Below are maximum atomic spin moment, outward shift of the neighbours and maximum gap near the Fermi level for 10 point defects in crystals that contain oxygen. They come from calculations with PBEsol, carried out in VASP.

```
crystal     crystal structure                                             defect  max. spin moment of an atom (μB)  mean outward shift of neighbours (Å)  max. gap near the Fermi level (eV)
MgNiO2                   R-3m                        O vacancy, cell of 27 atoms                             1.519                                 -0.03                               0.452
MgMnO2                 P2_1/m  Mn-on-Mg antisite (site 2 of 2), cell of 32 atoms                             4.319                                  0.05                               0.642
Zn2GeO4                 I-42d                       Ge vacancy, cell of 27 atoms                             0.631                                  0.12                               1.345
La3Al3N2O6                 Cm         Al vacancy (4-fold site), cell of 27 atoms                             0.761                                  0.43                               1.876
MgZnSiO4                   Cm         Si vacancy (site 2 of 2), cell of 27 atoms                             1.098                                  0.35                               1.909
ZnAlGaO4                 Imma                       Al vacancy, cell of 27 atoms                             0.376                                  0.21                               2.498
MoPO5                    P4/n                        P vacancy, cell of 27 atoms                             0.104                                  0.18                               2.588
AlGa3O6                    R3         Ga vacancy (site 3 of 3), cell of 39 atoms                             0.379                                  0.14                               3.090
CaMg4O5                  R-3m                       Ca vacancy, cell of 39 atoms                             0.199                                  0.09                               4.255
CsPH2O4                P2_1/m          H vacancy (1-fold site), cell of 31 atoms                             0.462                                  0.14                               4.876
```

Of all entries, the H vacancy in CsPH2O4 shows the largest maximum gap near the Fermi level (4.876 eV) and the O vacancy in MgNiO2 the smallest (0.452 eV). On the whole, the maximum gap near the Fermi level falls as the maximum atomic spin moment rises: where the maximum atomic spin moment is larger, the maximum gap near the Fermi level is mostly smaller.

The H vacancy in CsPH2O4 and the P vacancy in MoPO5 go against this tendency. The H vacancy in CsPH2O4 has the larger maximum atomic spin moment (0.462 μB against 0.104 μB), yet its maximum gap near the Fermi level is larger (4.876 eV against 2.588 eV). The same kind of departure appears for the Si vacancy in MgZnSiO4 and the Ge vacancy in Zn2GeO4. Here the Si vacancy in MgZnSiO4 reaches a larger maximum atomic spin moment, 1.098 μB as opposed to 0.631 μB, and still its maximum gap near the Fermi level is larger, at 1.909 eV compared with 1.345 eV for the Ge vacancy in Zn2GeO4.